For 10 zinc-doped crystals that contain copper, the table reports the substitution energy and density of states near the Fermi level. These are calculated values: the unnamed code was used with PBEsol throughout.

```
crystal        crystal structure                      defect  substitution energy (eV)  DOS within 0.4 eV of the Fermi level (states/eV per atom)
GaCuSe2                     P3m1  Zn-doped, cell of 36 atoms                     −0.68                                                      0.173
CuPSe                       Pnma  Zn-doped, cell of 24 atoms                     −0.34                                                      0.211
AlCuPt2                   P4/mmm  Zn-doped, cell of 32 atoms                      1.18                                                      0.237
GaCu6Sn                    P-6m2  Zn-doped, cell of 48 atoms                      0.20                                                      0.281
SrCuAs                  P6_3/mmc  Zn-doped, cell of 24 atoms                      0.37                                                      0.301
Cu3Au                 Cu3Au type  Zn-doped, cell of 32 atoms                      0.03                                                      0.308
Al4CuRu                     I422  Zn-doped, cell of 24 atoms                      0.42                                                      0.484
Al3NiCuPt                    R3m  Zn-doped, cell of 24 atoms                      0.71                                                      0.514
Ti2Al2NiCu2Ir              P-4m2  Zn-doped, cell of 32 atoms                      0.13                                                      0.547
Ni7Cu                      Fm-3m  Zn-doped, cell of 32 atoms                     −0.43                                                      1.406
```

- Zn-doped Ni7Cu has the highest density of states near the Fermi level in this set, 1.406 states/eV per atom, while Zn-doped GaCuSe2 has the lowest, 0.173 states/eV per atom.
- There is no clear connection between the density of states near the Fermi level and the substitution energy among these crystals.
- The mean density of states near the Fermi level is 0.822 states/eV per atom for the 3 crystals that contain nickel and 0.285 states/eV per atom for all the others.

Each defect here is neutral, and its energy is taken relative to the pure elements, with which atoms are exchanged.